For 13 crystals that contain gold, the table gives the maximum zone-centre phonon frequency without LO shift and mean nearest-neighbour distance as calculated with MACE-MPA-0 in MACE.

```
crystal        structure  max. phonon at Γ, no LO shift (cm⁻¹)  mean nearest-neighbour distance (Å)
Cs2InAuI6         P4/mmm                                 139.3                                3.199
InAuPd2Sn           P3m1                                 177.2                                2.728
CoAuSn            I4/mmm                                 184.0                                2.673
Co3Au3Ru2           P4mm                                 195.6                                2.587
Fe2Ni3Au3          P-4m2                                 214.3                                2.650
Fe3Au         Cu3Au type                                 217.7                                2.674
Na3Ag3Au2Se4          Cm                                 252.1                                2.643
AlCu2Au             Pmmm                                 253.3                                2.597
LaAl3Au             I4mm                                 329.4                                2.680
AgAuO2             P-3m1                                 337.0                                2.323
InAuO2              R-3m                                 531.9                                2.112
Mn6AlAuC2         P4/mmm                                 604.3                                2.106
Rb4AuIrC4          P-3m1                                1709.6                                2.181
```

The highest maximum zone-centre phonon frequency without LO shift belongs to Rb4AuIrC4 (1709.6 cm⁻¹), the lowest maximum zone-centre phonon frequency without LO shift to Cs2InAuI6 (139.3 cm⁻¹). A larger mean nearest-neighbour distance generally goes with a lower maximum zone-centre phonon frequency without LO shift. LaAl3Au and Co3Au3Ru2 run against this tendency. LaAl3Au has the larger mean nearest-neighbour distance, 2.680 Å against 2.587 Å, but its maximum zone-centre phonon frequency without LO shift, 329.4 cm⁻¹, is higher than the 195.6 cm⁻¹ of Co3Au3Ru2.